The following table gives calculated values of change in volume per atom and distance to the site's neighbours for 9 bromine-doped crystals. All values were obtained with HSE06 in the unnamed plane-wave code.

| crystal | crystal structure | defect | change in volume (%) | mean distance to neighbours (Å) |
|---|---|---|---|---|
| HfNb3O6 | R-3 | Br-doped, cell of 40 atoms | 2.2 | 2.639 |
| AlCdBiTe | R3m | Br-doped, cell of 28 atoms | 1.5 | 2.958 |
| HfO2 | P2_1/c | Br-doped, cell of 24 atoms | 4.7 | 2.554 |
| Nb3Se4 | P6_3/m | Br-doped, cell of 42 atoms | 0.7 | 2.803 |
| LaNiO3 | R-3c | Br-doped, cell of 40 atoms | 5.2 | 2.242 |
| Cu3AsS4 | I-42m | Br-doped, cell of 32 atoms | 2.1 | 2.610 |
| HfC | rock salt | Br-doped, cell of 32 atoms | 3.5 | 2.547 |
| Ti5Se4 | I4/m | Br-doped, cell of 27 atoms | 0.0 | 2.656 |
| RuO2 | P4_2/mnm | Br-doped, cell of 24 atoms | 5.7 | 2.264 |

Within this set, the largest distance to the site's neighbours belongs to Br-doped AlCdBiTe (2.958 Å), while the smallest distance to the site's neighbours is found for Br-doped LaNiO3 (2.242 Å). As a rule, though with some exceptions, the crystals with a larger change in volume per atom are those with a smaller distance to the site's neighbours. One departure concerns Br-doped AlCdBiTe and Br-doped Ti5Se4. With a change in volume per atom of 1.5 %, Br-doped AlCdBiTe exceeds Br-doped Ti5Se4 (0.0 %), while its distance to the site's neighbours, at 2.958 Å, is larger than that of Br-doped Ti5Se4, at 2.656 Å.